Calculated band gap and maximum atomic spin moment of crystals that contain nickel

The following table brings together 7 crystals that contain nickel, with band gap and maximum atomic spin moment for each, as calculated with HSEsol in the program VASP 6.6.1. The geometry of each crystal came from an earlier relaxation with PBEsol, a method other than the one used for the values here.

```
crystal	structure	band gap (eV)	max. spin moment of an atom (μB)
Cs2NiO2	I4/mmm	3.87	1.387
Ni3SeO6	R3	1.66	1.692
Sr2NiMoO6	Fm-3m	2.85	1.703
NiWO4	P2/c	3.03	1.703
KNiF3	cubic perovskite	6.04	1.746
Ni2P2O7	P2_1/c	4.88	1.755
NiF2	rutile	5.73	1.771
```

As a rule, crystals with a larger maximum atomic spin moment here also have a larger band gap, though the pattern is not without exceptions. The trend does not always hold. Sr2NiMoO6 has a larger maximum atomic spin moment than Cs2NiO2 (1.703 μB against 1.387 μB), yet its band gap is smaller: 2.85 eV compared with 3.87 eV. The maximum atomic spin moment spans a range from 1.387 μB for Cs2NiO2 up to 1.771 μB for NiF2.